This table contains calculated values of ionisation energy, band gap and mean nearest-neighbour distance for 8 sheets that contain iodine. All calculations were done in the unnamed plane-wave code using r2SCAN+D3(BJ).

| crystal | form | ionisation energy (eV) | band gap (eV) | mean nearest-neighbour distance (Å) |
|---|---|---|---|---|
| NbI2O | single layer | 5.5 | 1.2 | 2.33 |
| ZnI2 | 2 layers | 6.3 | 3.1 | 2.62 |
| Ga2SnI6 | single layer | 6.2 | 2.6 | 2.63 |
| LaYI2O2 | single layer | 6.7 | 4.1 | 2.65 |
| BiSbS2I2 | 2 layers | 5.9 | 2.0 | 2.74 |
| HfTe2I2 | single layer | 5.5 | 1.4 | 2.84 |
| MgI2 | single layer | 6.7 | 4.3 | 2.93 |
| ThTe2I2 | 3 layers | 5.6 | 1.3 | 2.99 |

The largest band gap in the table is that of MgI2, 4.3 eV, and the smallest is that of NbI2O, 1.2 eV. A higher ionisation energy usually goes together with a larger band gap in this table. One exception is ThTe2I2. Its ionisation energy is higher than that of HfTe2I2 (5.6 eV against 5.5 eV), but its band gap, 1.3 eV, is smaller than that of HfTe2I2, 1.4 eV.